### Calculated mean nearest-neighbour distance and maximum zone-centre phonon frequency without LO shift for crystals of four elements

Here we collect 11 crystals of four elements and list their mean nearest-neighbour distance and maximum zone-centre phonon frequency without LO shift. All values were calculated with PET-OMat-S, using UPET. Calculations of this kind do not show whether all of these crystals can be made. Some of them exist only on paper.

| crystal | mean nearest-neighbour distance (Å) | max. phonon at Γ, no LO shift (cm⁻¹) |
|---|---|---|
| AlGa4InSb6 (Cm) | 2.70 | 301.74 |
| LiGaSeS (Pmn2_1) | 2.36 | 379.37 |
| MgGeSnS3 (P3m1) | 2.72 | 279.54 |
| Y2GaBBi4 (P3m1) | 2.75 | 427.03 |
| Al5Ni2AgRu (Pmm2) | 2.44 | 411.28 |
| Al3Ga3As2P4 (Pmm2) | 2.41 | 444.04 |
| V2SiSnH2 (Pmm2) | 2.08 | 1497.46 |
| Hg2Sn2TeSe3 (Pmmm) | 2.95 | 119.50 |
| ScAlIn4N6 (P3m1) | 2.09 | 714.91 |
| Ca3Ag3SbAs2 (P-62m) | 2.90 | 218.10 |
| Hf2SiGeTe8 (Pmmm) | 2.81 | 255.75 |

Here mean nearest-neighbour distance and maximum zone-centre phonon frequency without LO shift tend to go in opposite directions: where the mean nearest-neighbour distance is larger, the maximum zone-centre phonon frequency without LO shift is mostly lower. Y2GaBBi4 and AlGa4InSb6 run against this: Y2GaBBi4 has the larger mean nearest-neighbour distance (2.75 Å against 2.70 Å), yet its maximum zone-centre phonon frequency without LO shift is higher (427.03 cm⁻¹ against 301.74 cm⁻¹). The highest maximum zone-centre phonon frequency without LO shift in the table belongs to V2SiSnH2, at 1497.46 cm⁻¹, and the lowest to Hg2Sn2TeSe3, at 119.50 cm⁻¹. A similar mean nearest-neighbour distance does not mean a similar maximum zone-centre phonon frequency without LO shift. For V2SiSnH2 the values are 2.08 Å and 1497.46 cm⁻¹, for ScAlIn4N6 they are 2.09 Å and 714.91 cm⁻¹.